Elastic constant C13 and maximum atomic spin moment of crystals of space group P4/mmm

The elastic constant C13 and maximum atomic spin moment shown here for 10 crystals of space group P4/mmm were obtained by calculation, with PBEsol as the method and the unnamed code as the program.

| crystal | C13 (GPa) | max. spin moment of an atom (μB) |
|---|---|---|
| FeGe2 | 68.31 | 0.2 |
| Ag2PtIr | 167.92 | 0.3 |
| NiPd | 182.61 | 0.8 |
| AlCo2Ag | 152.48 | 1.1 |
| TiCrCN | 108.19 | 1.1 |
| Nb2CoRu | 214.53 | 1.2 |
| VAg3 | 101.68 | 1.6 |
| MgCo3O4 | 138.21 | 2.5 |
| Ca2TiFeO6 | 104.83 | 2.5 |
| Ba2MnCrO6 | 124.10 | 2.6 |

The highest elastic constant C13 in the table belongs to Nb2CoRu, at 214.53 GPa, and the lowest to FeGe2, at 68.31 GPa. Knowing the elastic constant C13 of a crystal in this table tells us little about its maximum atomic spin moment. The mean elastic constant C13 is 168.41 GPa for the 3 crystals that contain cobalt and 122.52 GPa for all the others.